The table lists work function and density of states near the Fermi level for 12 films with (110) faces, all calculated with revPBE in SIESTA 5.4.2. These calculations use geometries relaxed earlier with PBEsol.

| crystal | crystal structure | film | work function (eV) | DOS within 0.2 eV of the Fermi level (states/eV per atom) |
|---|---|---|---|---|
| NiSi2(110) | fluorite | 15.2 Å | 4.45 | 0.27 |
| MnCoNiPd(110) | Pmm2 | 8.5 Å | 4.44 | 0.88 |
| CoCu2(110) | I4/mmm | 6.9 Å | 4.25 | 0.82 |
| FeCo4(110) | I4/mmm | 6.9 Å | 4.16 | 1.07 |
| Ni(110) | fcc | 14.7 Å | 3.94 | 1.70 |
| ScBi(110) | rock salt | 12.6 Å | 3.64 | 0.33 |
| TiTaC2(110) | P4/mmm | 8.8 Å | 3.45 | 0.24 |
| Ti2VC2N(110) | I4mm | 6.3 Å | 3.33 | 0.34 |
| Hf6Al2CN(110) | C2/m | 9.5 Å | 2.71 | 0.82 |
| ScN(110) | rock salt | 7.9 Å | 2.55 | 0.12 |
| Sr3Zn4Sb4(110) | Immm | 19.7 Å | 2.42 | 0.30 |
| NaScCdHg(110) | P4mm | 4.9 Å | 2.00 | 0.99 |

In this table the density of states near the Fermi level and the work function show no clear relation. The largest work function in the table is that of NiSi2(110) (4.45 eV), the smallest that of NaScCdHg(110) (2.00 eV).